VASP calculations with PBEsol supplied the density and volume per atom of the 9 crystals that contain tellurium tabulated below.

\begin{tabular}{lrr}
\hline
crystal & density (g/cm³) & volume per atom (Å³) \\
\hline
MoTe2 (Pmn2\_1) & 7.8 & 24.8 \\
BeTe (wurtzite) & 5.1 & 22.1 \\
BaTe (NiAs type) & 5.1 & 42.9 \\
TiTe2 (fluorite) & 6.5 & 25.8 \\
BaTeH6 (R-3) & 4.3 & 13.2 \\
NaRhTe (P-6m2) & 6.0 & 23.2 \\
PtTe (R-3m) & 11.9 & 22.5 \\
YTe (rock salt) & 6.4 & 28.1 \\
ZnCd2Te3 (P6/mmm) & 6.0 & 31.2 \\
\hline
\end{tabular}

Across these crystals, densities and volumes per atom vary without evident connection. Dividing the mean atomic mass by the volume per atom gives the density. When the mass is in u and the volume in Å³, the quotient times 1.6605 is the density in g/cm³. PtTe shows the highest density in the table (11.9 g/cm³), while BaTeH6 shows the lowest (4.3 g/cm³).